**A comparison of Fermi velocity and density of states near the Fermi level across crystals of space group R-3m**

For 6 crystals of space group R-3m, the Fermi velocity and density of states near the Fermi level were calculated with PBEsol using CP2K 2026.2, and the results are gathered in the following table. The calculations start from crystal structures that had already been relaxed with LDA. Unlike the other columns, the mean atomic mass is not calculated but simply follows from the formula of each crystal.

| crystal | mean Fermi velocity (×10⁵ m/s) | mean atomic mass (u) | DOS within 0.2 eV of the Fermi level (states/eV per atom) |
|---|---|---|---|
| PdPt | 3.67 | 151 | 1.8 |
| ZrTiN2 | 7.05 | 42 | 0.4 |
| ZnHgS2 | 4.60 | 83 | 0.3 |
| CdHgS2 | 4.35 | 94 | 0.3 |
| ZrTaC2 | 7.44 | 74 | 0.3 |
| Hf2CN | 9.55 | 96 | 0.2 |

On the whole, crystals with a higher density of states near the Fermi level tend to have a lower Fermi velocity, although the tendency is not without exceptions. An exception can be seen in ZrTiN2 compared with CdHgS2, since ZrTiN2 has a higher density of states near the Fermi level (0.4 states/eV per atom as opposed to 0.3 states/eV per atom) but a higher Fermi velocity (7.05 ×10⁵ m/s as opposed to 4.35 ×10⁵ m/s). The highest Fermi velocity in the table is found for Hf2CN, namely 9.55 ×10⁵ m/s, and the lowest for PdPt, namely 3.67 ×10⁵ m/s.